**Mean nearest-neighbour distance, formation energy and density for crystals of space group R3m that contain antimony**

The table below gives the mean nearest-neighbour distance, formation energy and density of 6 crystals of space group R3m that contain antimony, which I calculated with PBE+D3(BJ) in VASP 6.6.1.

| crystal | mean nearest-neighbour distance (Å) | formation energy (eV/atom) | density (g/cm³) |
|---|---|---|---|
| SiGeSb2 | 2.6130 | 0.2874 | 4.6 |
| VSbC2 | 1.9989 | 0.7795 | 5.1 |
| BiSb3S6 | 2.7198 | −0.3674 | 5.3 |
| B2SbAs | 2.1138 | 0.2349 | 5.8 |
| BiSb3Se6 | 2.8476 | −0.3029 | 6.5 |
| BiSb3Te6 | 3.0492 | −0.1512 | 7.0 |

Crystals with a higher density mostly have a larger mean nearest-neighbour distance as well. VSbC2 goes against this. Its density is higher than that of SiGeSb2 (5.1 g/cm³ against 4.6 g/cm³), yet its mean nearest-neighbour distance is smaller (1.9989 Å against 2.6130 Å).

BiSb3Te6 has the highest density in the table, at 7.0 g/cm³, and SiGeSb2 the lowest, at 4.6 g/cm³. I find a steady increase in density as one element moves down its group: BiSb3S6 5.3 g/cm³, BiSb3Se6 6.5 g/cm³, BiSb3Te6 7.0 g/cm³. Mean density: 6.3 g/cm³ for the 3 crystals that contain bismuth, 5.2 g/cm³ for the rest.